For 11 crystals of space group R-3m, the densities of states near the Fermi level listed here come from calculations with TPSS, carried out in VASP 6.6.1. These calculations started from structures already relaxed with PBEsol. The mean atomic mass does not come from the calculations at all but simply from the composition in the formula.

```
crystal	DOS within 0.2 eV of the Fermi level (states/eV per atom)	mean atomic mass (u)
Cd4TeSe3	0.173	102
In2CO	0.184	64
Cd2TeS	0.225	96
Hf4TaC2N3	0.282	96
Hf2BO	0.303	96
Li4InAgPb2	0.320	83
Hf4TiN5	0.323	83
Na6TeC	0.386	35
GeBi2Te2Se2	0.417	129
Ti4VN5	0.444	31
TaVTe2	1.196	122
```

At one end of the range stands TaVTe2, whose density of states near the Fermi level of 1.196 states/eV per atom is the highest here. At the other end is Cd4TeSe3, with 0.173 states/eV per atom. Comparing the density of states near the Fermi level with the mean atomic mass reveals no obvious pattern among these crystals.